The table lists the band gap, Young's modulus, maximum zone-centre phonon frequency without LO shift and mean nearest-neighbour distance of 10 crystals that contain strontium, calculated with PBEsol in the unnamed code.

```
crystal	structure	band gap (eV)	Young's modulus (GPa)	max. phonon at Γ, no LO shift (cm⁻¹)	mean nearest-neighbour distance (Å)
SrTiO3	cubic perovskite	1.85	291.94	534	2.11
SrHf2PbO6	Imm2	3.39	208.02	797	2.17
SrZrTi2O6	P4/mmm	0.00	167.10	818	2.06
SrScC4	C2/m	0.00	108.67	1722	1.68
SrAl2	cubic Laves	0.00	95.17	304	3.06
SrCaCd4As4	C2/m	0.21	78.08	189	2.77
SrZnF4	Cmc2_1	4.36	71.02	467	2.07
Ba2SrCaAg4Bi4	C2/m	0.00	61.81	157	3.03
SrAlGaS4	P4/nbm	2.45	59.31	479	2.39
Na2SrCdSb2	Pmc2_1	0.20	39.82	189	3.07
```

The data show a tendency for the maximum zone-centre phonon frequency without LO shift to be higher in crystals whose Young's modulus is higher. Comparing SrTiO3 with SrScC4 gives a counterexample. The Young's modulus of SrTiO3 (291.94 GPa) exceeds that of SrScC4 (108.67 GPa), while the maximum zone-centre phonon frequency without LO shift of SrTiO3 (534 cm⁻¹) is lower than that of SrScC4 (1722 cm⁻¹). A similar departure occurs for SrCaCd4As4 and SrAlGaS4. Although SrCaCd4As4 has the higher Young's modulus (78.08 GPa, compared with 59.31 GPa for SrAlGaS4), the maximum zone-centre phonon frequency without LO shift of SrCaCd4As4 is lower, at 189 cm⁻¹ against 479 cm⁻¹. Separating the 3 crystals that contain oxygen from the others gives mean Young's modulus values of 222.35 GPa and 73.41 GPa, respectively.

These calculations do not settle whether all the crystals considered can be made, and several exist only on paper.